## Computed ionisation energy, minimum direct gap and electron affinity across films with (11-20) faces

This table gives the ionisation energy, minimum direct gap and electron affinity of 10 films with (11-20) faces as calculated with HSE06 in VASP. Lattice and atomic positions were taken from an earlier relaxation carried out with PBEsol.

| crystal | crystal structure | film | ionisation energy (eV) | minimum direct gap (eV) | electron affinity (eV) |
|---|---|---|---|---|---|
| AlGaInP3(11-20) | P3m1 | 9.9 Å | 5.8 | 1.993 | 4.161 |
| CdHgTeS(11-20) | R3m | 6.6 Å | 5.9 | 1.808 | 4.059 |
| AlGa4P5(11-20) | R3m | 7.7 Å | 5.9 | 2.380 | 3.963 |
| LiScTe2(11-20) | R3m | 4.6 Å | 6.1 | 2.626 | 3.506 |
| ZnBe3Se2S2(11-20) | R3m | 9.0 Å | 6.4 | 3.493 | 3.392 |
| ScInSeS(11-20) | – | 7 Å, Se at the surface | 5.1 | 1.891 | 3.301 |
| BaNiO3(11-20) | P6_3mc | 5.6 Å | 6.1 | 3.095 | 3.054 |
| Ge(11-20) | P6_3/mmc | 8.0 Å, H-capped | 5.1 | 2.371 | 3.005 |
| MgZn2S3(11-20) | P3m1 | 3.9 Å | 6.9 | 4.056 | 2.811 |
| CaMgTe2(11-20) | P3m1 | 11.8 Å | 5.8 | 3.244 | 2.597 |

As a rule, where the minimum direct gap is larger, the ionisation energy is higher too. The tendency does not hold for Ge(11-20) compared with CdHgTeS(11-20). With 2.371 eV its minimum direct gap is larger than the 1.808 eV of CdHgTeS(11-20), while its ionisation energy of 5.1 eV is lower than 5.9 eV. In the minimum direct gap column, the top value is found for MgZn2S3(11-20) and the bottom value for CdHgTeS(11-20), 4.056 eV and 1.808 eV respectively.